### Point defects in crystals that contain niobium and their distance to the site's neighbours and change in volume per atom

I ran MACE-MPA-0 calculations in MACE 0.3.16 for 9 point defects in crystals that contain niobium. The table gives their distance to the site's neighbours and change in volume per atom.

| crystal | crystal structure | defect | mean distance to neighbours (Å) | change in volume (%) |
|---|---|---|---|---|
| ScNbSi2O8 | I-4m2 | Ga-doped, cell of 36 atoms | 1.82 | 2.0 |
| TiNbO4 | Imm2 | 12.5% N | 1.98 | -0.7 |
| NbCrN | P4/nmm | Ti-doped, cell of 24 atoms | 2.07 | 1.2 |
| Ti2Ta3Nb2C7 | R3m | 14.3% B | 2.28 | 1.6 |
| Zr2NbCN2 | Imm2 | 10% O | 2.36 | 0.3 |
| TaNbP2 | Cm | W-doped, cell of 36 atoms | 2.49 | -0.6 |
| NbAlCo2 | Heusler | Fe-doped, cell of 32 atoms | 2.55 | -0.1 |
| TaNbC2 | P-6 | 11.1% Pb | 2.62 | 1.5 |
| NbCo4W | F-43m | V-doped, cell of 24 atoms | 2.79 | 0.0 |

There is no clear link between change in volume per atom and distance to the site's neighbours among these crystals.